# Young's modulus and elastic constant C33 of crystals that contain zirconium

The table below holds the Young's modulus and elastic constant C33 for 17 crystals that contain zirconium. All values are computed with PET-OMat-S in UPET 0.3.1.

```
crystal	structure	Young's modulus (GPa)	C33 (GPa)
ZrAlN2	P-3m1	358.2	665.0
ZrTa2N3	P-6	403.4	575.4
Zr2TiMoN4	P3m1	334.8	558.6
Zr2Hf3N5	I4/mmm	336.8	506.0
Zr3Hf2N5	I4/mmm	333.0	501.3
ZrMoCN	P3m1	339.8	485.2
ZrHfTi4N6	P3m1	367.7	424.0
Zr2CrCN2	P-3m1	381.6	402.7
ZrVWC2	R3m	296.2	392.5
ZrTiWN3	P3m1	280.4	361.1
ZrVSiC	R3m	129.8	256.1
ZrTiCrC	P-6m2	147.1	204.4
ZrNiGe	P6_3mc	204.9	203.4
Zr10Ge7	P-31m	166.4	191.9
ZrSiGe2	P3m1	50.4	181.8
Zr10Pb7	P-31m	128.4	180.9
ZrInCuBi	P4/nmm	75.8	108.2
```

I find the highest Young's modulus for ZrTa2N3 (403.4 GPa) and the lowest Young's modulus for ZrSiGe2 (50.4 GPa). Crystals with a higher elastic constant C33 mostly have a higher Young's modulus as well. This does not hold for Zr2TiMoN4 and Zr2CrCN2: Zr2TiMoN4 has the higher elastic constant C33 of the two, 558.6 GPa against 402.7 GPa, and still the lower Young's modulus, 334.8 GPa against 381.6 GPa. I split the table into the 9 crystals that contain nitrogen and the others. The mean Young's modulus is 348.4 GPa for the first group and 149.9 GPa for the second.